Each row of the table is one of 13 point defects in crystals that contain copper, and the columns give the change in volume per atom and distance to the site's neighbours. These numbers were not measured but calculated, with PET-OMat-S in UPET 0.3.1.

```
crystal,crystal structure,defect,change in volume (%),mean distance to neighbours (Å)
CuAuSn2,P3m1,16.7% Li,-0.9,2.85
Cu5AuSn2,Amm2,12.5% As,-0.9,2.81
LaCu5,P6/mmm,6.67% Au,2.3,2.67
MgTiCu2,P4/mmm,12.5% Ta,0.2,2.66
Al2NiCu,P4/mmm,25% Pt,1.7,2.62
Co2Cu,P2/m,8.33% Pd,1.0,2.56
NiCu,P-6m2,6.67% Fe,0.4,2.53
Nb2Al3Cu,P6_3/mmc,8.33% Pd,0.3,2.52
CsCu2I3,Cmcm,"Te-doped, cell of 24 atoms",-0.2,2.48
LiBeCuIr,F-43m,12.5% Ni,-0.8,2.40
SrCuP,P6_3/mmc,"Si-doped, cell of 24 atoms",1.3,2.38
CuBSe2,I-42d,12.5% Bi,4.6,2.36
Cu2O,Pn-3m,"N-doped, cell of 24 atoms",-0.5,1.81
```

It is natural to ask whether the change in volume per atom and the distance to the site's neighbours are linked. For the crystals in this table, there is no clear sign that they are. The crystal with the largest distance to the site's neighbours is CuAuSn2 with 16.7% Li (2.85 Å), and the one with the smallest distance to the site's neighbours is N-doped Cu2O (1.81 Å).